### Table of formation energy and mean nearest-neighbour distance, crystals of space group Pm that contain tin

Calculation setup: PBE, code GPAW. The table gives formation energy and mean nearest-neighbour distance for 8 crystals of space group Pm that contain tin.

| crystal | formation energy (eV/atom) | mean nearest-neighbour distance (Å) |
|---|---|---|
| CoGeSnO4 | -1.043 | 1.9271 |
| Cu2AgAuPd2Sn2 | -0.178 | 2.7658 |
| Ag2AuSn | -0.059 | 2.9646 |
| Cu3Au3Sn2 | -0.032 | 2.7318 |
| GeSnBiSb3Te8 | -0.028 | 2.9940 |
| Si3Ge3Sn2 | 0.096 | 2.4684 |
| GeSn2Pb | 0.130 | 2.7622 |
| Si4GeSnAs8 | 0.169 | 2.4349 |

Of all entries, GeSnBiSb3Te8 has the largest mean nearest-neighbour distance, at 2.9940 Å. CoGeSnO4 has the smallest, at 1.9271 Å. There is no discernible trend of mean nearest-neighbour distance with formation energy among these entries.